Computed values of density and mean nearest-neighbour distance for crystals that contain iron

Calculated values of density and mean nearest-neighbour distance are given below for 9 crystals that contain iron. All were obtained with SevenNet-l3i5 using SevenNet 0.13.0.

| crystal | structure | density (g/cm³) | mean nearest-neighbour distance (Å) |
|---|---|---|---|
| FeNi2Pt | R-3m | 12.231 | 2.49 |
| LaFeO3 | cubic perovskite | 6.513 | 2.14 |
| Fe3CoNiPd | Cm | 8.841 | 2.45 |
| MnFe2CoGe2 | P3m1 | 8.654 | 2.43 |
| Fe2SnPbO6 | R3 | 7.058 | 2.06 |
| ScNbFeRu | P4mm | 7.868 | 2.68 |
| FeAs2 | Pnnm | 7.397 | 2.36 |
| Ti2FeNiO6 | R3 | 4.789 | 1.92 |
| FePb2TeO6 | Fm-3m | 8.520 | 2.15 |

The density ranges from 4.789 g/cm³ for Ti2FeNiO6 to 12.231 g/cm³ for FeNi2Pt. Where the mean nearest-neighbour distance is larger, the density is, as a rule, higher too. Against this trend, the density of ScNbFeRu (7.868 g/cm³) is lower than that of Fe3CoNiPd (8.841 g/cm³), even though the mean nearest-neighbour distance of ScNbFeRu (2.68 Å) is larger than that of Fe3CoNiPd (2.45 Å). The mean density amounts to 6.720 g/cm³ among the 4 crystals that contain oxygen and to 8.998 g/cm³ among the rest.